Computed volume per atom and formation energy of crystals of space group Immm

For 17 crystals of space group Immm, the volume per atom and formation energy were obtained from LDA calculations carried out in GPAW 26.7.0, and the results are compiled below. Mean atomic masses were obtained from the formulae rather than from the calculations.

```
crystal    volume per atom (Å³)  mean atomic mass (u)  formation energy (eV/atom)
GaSb                      22.07                    96                      0.0094
Li9BiSb2                  16.79                    43                     −0.6646
MgAg2                     16.53                    80                     −0.2038
NiIr2Si6                  14.26                    68                     −0.5296
VPt2                      13.85                   147                     −0.5666
VPd2                      13.51                    88                     −0.3161
Al2Ni                     12.78                    38                     −0.4101
Hf3TiO8                   11.65                    59                     −3.6961
Hf2TiC3                   11.29                    73                     −0.9361
HfTa2C3                   11.08                    96                     −0.8303
TiGeO4                    11.07                    31                     −2.5813
VNi2                      10.66                    56                     −0.2862
TiNb2C3                   10.43                    45                     −0.7794
TiTa2C3                   10.41                    74                     −0.8262
SiGeSn2O8                 10.08                    39                     −2.2097
Si2GeSnO8                  9.09                    31                     −2.4607
Si3GeO8                    8.13                    24                     −2.7890
```

As a general tendency, crystals whose formation energy is higher also have a larger volume per atom. This tendency is not followed by TiTa2C3 and Hf3TiO8. Although the formation energy of TiTa2C3 is higher (−0.8262 eV/atom against −3.6961 eV/atom), its volume per atom of 10.41 Å³ is smaller than the 11.65 Å³ of Hf3TiO8. Another deviation is observed for VNi2 relative to Li9BiSb2. The formation energy of VNi2 is higher, at −0.2862 eV/atom compared with −0.6646 eV/atom, whereas its volume per atom is smaller, at 10.66 Å³ compared with 16.79 Å³.